## Computed values for crystals of 5 elements: band gaps

This entry collects band gaps for 9 crystals of 5 elements. The values come from LDA calculations carried out in CP2K. Before these calculations, each structure was relaxed with r2SCAN+D3(BJ). Do not count the mean atomic mass among the results. You can work it out from the formula.

<table>
<tr><th>crystal</th><th>structure</th><th>band gap (eV)</th><th>mean atomic mass (u)</th></tr>
<tr><td>AlGaB10As2N10</td><td>P1</td><td>0.000</td><td>20.61</td></tr>
<tr><td>H5C9SClO</td><td>P-1</td><td>1.233</td><td>11.57</td></tr>
<tr><td>H2C6S2I2O</td><td>P-1</td><td>0.000</td><td>31.38</td></tr>
<tr><td>Cu2Bi2SeSO2</td><td>P4mm</td><td>0.230</td><td>86.01</td></tr>
<tr><td>H5SeC9ClO</td><td>P-1</td><td>1.117</td><td>14.33</td></tr>
<tr><td>H2C9S2N2Cl2</td><td>P-1</td><td>1.133</td><td>16.07</td></tr>
<tr><td>As2H2C9S2Cl2</td><td>P-1</td><td>0.702</td><td>23.23</td></tr>
<tr><td>HgH4C3I2N</td><td>P-1</td><td>2.139</td><td>46.22</td></tr>
<tr><td>H2C9S2I2N2</td><td>P-1</td><td>1.367</td><td>26.83</td></tr>
</table>

In this table, knowing the mean atomic mass of a crystal tells you little about its band gap. The two are not clearly linked.